For 12 crystals of two elements we now have maximum zone-centre phonon frequency without LO shift and mean nearest-neighbour distance, calculated at the rVV10 level in the unnamed plane-wave code. They are all in the table.

\begin{tabular}{lrrr}
\hline
crystal & structure & max. phonon at Γ, no LO shift (cm⁻¹) & mean nearest-neighbour distance (Å) \\
\hline
PbBr2 & R-3m & 123 & 3.083 \\
SnTe & Pnma & 132 & 3.012 \\
InTe & P-6m2 & 191 & 2.869 \\
FeBr3 & R-3 & 203 & 2.481 \\
NbSe2 & R3m & 266 & 2.639 \\
LiAu & CsCl type & 306 & 2.728 \\
HfS2 & Fd-3m & 324 & 2.570 \\
NbN & rock salt & 362 & 2.230 \\
ZrO2 & R-3m & 543 & 2.136 \\
BeCl2 & Ibam & 665 & 2.039 \\
GaN & P-6m2 & 694 & 1.871 \\
CrO2 & R3m & 759 & 1.918 \\
\hline
\end{tabular}

Roughly speaking, maximum zone-centre phonon frequency without LO shift runs against mean nearest-neighbour distance: a larger mean nearest-neighbour distance mostly goes with a lower maximum zone-centre phonon frequency without LO shift. LiAu and FeBr3 don't fit this. The mean nearest-neighbour distance of LiAu is larger (2.728 Å vs. 2.481 Å), but its maximum zone-centre phonon frequency without LO shift of 306 cm⁻¹ is higher than the 203 cm⁻¹ of FeBr3. The mean nearest-neighbour distance of PbBr2 is largest in the table at 3.083 Å, while that of GaN is smallest at 1.871 Å.